What follows is a table of 11 crystals that contain aluminium together with their minimum direct gap and formation energy. The values are not measured but calculated, using r2SCAN+D3(BJ) as implemented in VASP 6.6.1.

| crystal | minimum direct gap (eV) | formation energy (eV/atom) |
|---|---|---|
| Al4Se3S3 (P2/m) | 1.2 | -1.06 |
| AlTe (R-3m) | 2.0 | -0.43 |
| Al8Se5S3 (P3m1) | 2.7 | -0.89 |
| Al2O3 (R-3) | 7.1 | -3.33 |
| Al3SbP2 (P3m1) | 1.2 | -0.47 |
| AlSiPS (P3m1) | 2.3 | -0.62 |
| Al4As3P (P-43m) | 1.7 | -0.63 |
| AlGa2P3 (I-4m2) | 2.1 | -0.59 |
| AlB3As2N2 (Imm2) | 1.2 | -0.11 |
| AlIn3Se4 (P1) | 1.9 | -0.71 |
| MgAl2H8 (P-3m1) | 5.6 | -0.08 |

The formation energy and the minimum direct gap of these crystals do not appear to be related in any clear way.